Calculated volume per atom, net spin moment per atom and density of crystals of space group R3m

For 13 crystals of space group R3m, we calculated the volume per atom, net spin moment per atom and density with rev-vdW-DF2, using VASP, and the results are collected in the table below. The column for mean atomic mass is derived from each formula and does not depend on the calculations.

| crystal | mean atomic mass (u) | volume per atom (Å³) | net moment per atom (μB) | density (g/cm³) |
|---|---|---|---|---|
| Co2NF | 38 | 11.007 | 0.473 | 5.7 |
| MnBiO3 | 62 | 12.544 | 0.800 | 8.3 |
| Ti2Si3Sn2C3 | 45 | 15.453 | 0.075 | 4.9 |
| CrCuIN | 64 | 17.568 | 0.802 | 6.1 |
| MnInPCl | 59 | 20.023 | 0.685 | 4.9 |
| MnSnS3 | 54 | 20.071 | 0.553 | 4.5 |
| Mn2AsBr | 66 | 21.268 | 0.000 | 5.2 |
| VGe2Bi | 101 | 21.628 | 0.358 | 7.8 |
| CrPI | 70 | 22.290 | 0.667 | 5.2 |
| Mn2SbBr | 78 | 22.470 | 0.002 | 5.8 |
| Mn2BiBr | 100 | 22.477 | 0.070 | 7.4 |
| MnNiTe2 | 92 | 23.113 | 0.840 | 6.6 |
| FeBiSbTe4 | 128 | 29.825 | 0.540 | 7.1 |

Across these crystals, knowing the net spin moment per atom says little about the volume per atom.